## Table of formation energy and band gap for crystals that contain hydrogen

13 crystals that contain hydrogen. Columns: formation energy and band gap. Values calculated with PBE+D3(BJ), run in Quantum ESPRESSO.

```
crystal     structure  formation energy (eV/atom)  band gap (eV)
NaBH8O7           P-1                     -1.2652          4.028
LiBH8O7           P-1                     -1.2808          4.074
NaH4C3N3O4        P-1                     -0.9095          4.592
MgB2H8          P-3m1                     -0.1178          4.729
LiP2HO6           R32                     -1.5307          3.184
H2O            C222_1                     -1.0440          5.274
Ba2CaSnH8        P4mm                     -0.3602          0.000
Li2H2SO            Pm                     -1.1412          3.527
Li2H2SeO           Pm                     -1.0248          1.975
NaHS           P2_1/m                     -0.7878          3.349
AlCuH4           Cmmm                      0.1153          0.000
RbBH8O7           P-1                     -1.2631          3.922
KBH8O7            P-1                     -1.2644          3.974
```

Down the group, band gap falls at each step: LiBH8O7 4.074 eV, NaBH8O7 4.028 eV, KBH8O7 3.974 eV, RbBH8O7 3.922 eV. No clear relation between band gap and formation energy in this table.